Below you'll find 8 crystals with the Heusler structure with their minimum optical phonon frequency and heat capacity at 300 K. These are calculated values. The method was PET-OMAD-S, run in UPET 0.3.1.

```
crystal,min. optical phonon at Γ (cm⁻¹),isobaric heat capacity at 300 K (J/(K·mol of atoms))
Zn2AgAu,95.8,25.6
HfInCu2,133.6,24.7
LiAg2Ge,90.4,24.7
ScInNi2,118.2,24.3
LiCu2Ge,115.8,23.8
Al2NiMo,177.2,22.9
VGaFe2,221.1,22.6
LiAl2Pt,191.5,22.0
```

- Minimum optical phonon frequency and heat capacity at 300 K mostly move in opposite directions. Where the minimum optical phonon frequency is higher, the heat capacity at 300 K is usually lower.
- HfInCu2 is one case that doesn't fit. Its minimum optical phonon frequency of 133.6 cm⁻¹ is higher than the 115.8 cm⁻¹ of LiCu2Ge. Its heat capacity at 300 K of 24.7 J/(K·mol of atoms) is higher than the 23.8 J/(K·mol of atoms) of LiCu2Ge.
- The highest minimum optical phonon frequency belongs to VGaFe2, with 221.1 cm⁻¹. The lowest belongs to LiAg2Ge, with 90.4 cm⁻¹.